The table lists the lattice parameter b and band gap of 6 crystals of space group C222. I calculated all values with PBEsol in ABINIT 10.8.3.

| crystal | b (Å) | band gap (eV) |
|---|---|---|
| TiNb2Si6 | 8.227 | 0.00 |
| TiTa2Si6 | 8.215 | 0.00 |
| TiV2Si6 | 7.917 | 0.00 |
| YTaPb2F12 | 11.203 | 4.35 |
| Ca2YTaF12 | 10.649 | 4.55 |
| Sr2YTaF12 | 10.953 | 4.60 |

Averaged over the 3 crystals that contain titanium, the band gap is 0.00 eV. For the rest it is 4.50 eV. The band gap and the lattice parameter b tend to move together in this set: crystals with a larger band gap usually have a larger lattice parameter b. Against this trend, Ca2YTaF12 has a lattice parameter b of 10.649 Å, which is smaller than the 11.203 Å of YTaPb2F12, although its band gap of 4.55 eV is larger than the 4.35 eV of YTaPb2F12.